This table summarises the band gaps of 18 crystals that contain silicon. The values are not measured but were calculated with PBEsol+D3 in GPAW 26.7.0. Prior to these calculations, all structures were relaxed with PBEsol. Of the quantities listed, only the mean atomic mass is independent of the calculations, since it is fixed by the formula.

| crystal | mean atomic mass (u) | band gap (eV) |
|---|---|---|
| SiO2 (P3_221) | 20 | 5.824 |
| SiO2 (C222_1) | 20 | 5.619 |
| SiC (P6_3mc) | 20 | 1.956 |
| SiC (P3m1) | 20 | 1.736 |
| NaSi2N3 (Cmc2_1) | 20 | 4.256 |
| Si3GeO8 (Immm) | 24 | 3.622 |
| Si2GeO6 (C222) | 25 | 4.617 |
| SiGeO4 (P2_1) | 27 | 4.159 |
| SiGeO4 (P-42_1m) | 27 | 2.958 |
| SnSiO4 (P2_1/c) | 35 | 1.850 |
| Si2GeC (Pmn2_1) | 35 | 0.000 |
| SiGe5N8 (Pm) | 36 | 2.473 |
| Si2GeSnC2 (Cm) | 45 | 0.000 |
| Cd2SiO4 (Pbam) | 45 | 1.024 |
| SiSeS (P1) | 46 | 2.688 |
| Cd4SiSnO8 (P2/m) | 52 | 0.634 |
| Si2Ge2SnC (Imm2) | 55 | 0.000 |
| Ba3CaSi8 (Cmmm) | 56 | 0.000 |

Crystals with a higher mean atomic mass tend, on the whole, to have a smaller band gap. SiGeO4 (P2_1) departs from this tendency. Its mean atomic mass is higher than that of SiC (P3m1) (27 u against 20 u), yet its band gap is larger (4.159 eV against 1.736 eV). The 5 crystals that contain carbon have a mean band gap of 0.738 eV, compared with 3.056 eV for the remainder.